Calculations with PBEsol in the unnamed plane-wave code supplied the maximum atomic spin moment and distance to the site's neighbours shown for the 12 point defects in crystals that contain oxygen in this table.

```
crystal	crystal structure	defect	max. spin moment of an atom (μB)	mean distance to neighbours (Å)
MgSnO3	R-3	12.5% Al	0.13	1.9490
InAgO2	R-3m	Hg-doped, cell of 28 atoms	0.06	2.3320
CdHClO	P6_3mc	N-doped, cell of 32 atoms	0.16	1.0360
Na3InP2O8	C2/m	Si-doped, cell of 56 atoms	0.37	1.6334
Ti4Bi2O11	C2/m	P-doped, cell of 34 atoms	0.15	2.1955
LaSc2RuO6	R3	25% Zr	0.40	2.1054
GeNi2O4	spinel	Al-doped, cell of 28 atoms	1.52	1.9324
MoO3	P2_1/c	Y-doped, cell of 32 atoms	0.57	2.1887
Zn4SiSnO8	I-4	Li-doped, cell of 28 atoms	0.09	1.9598
Al2NiO4	spinel	Sn-doped, cell of 56 atoms	1.51	2.0644
NbAlO4	Pbcn	Zn-doped, cell of 48 atoms	0.07	2.0307
La2Si2O7	P2_1/m	Cl-doped, cell of 44 atoms	0.10	2.0897
```

No crystal here exceeds Hg-doped InAgO2 in distance to the site's neighbours, and none falls below N-doped CdHClO, whose value of 1.0360 Å compares with 2.3320 Å for Hg-doped InAgO2. Within this table there is no discernible connection between the distance to the site's neighbours and the maximum atomic spin moment. With a distance to the site's neighbours of 2.1054 Å for LaSc2RuO6 with 25% Zr and 2.0644 Å for Sn-doped Al2NiO4, the two are close in this respect, whereas the maximum atomic spin moment is 0.40 μB for LaSc2RuO6 with 25% Zr and 1.51 μB for Sn-doped Al2NiO4.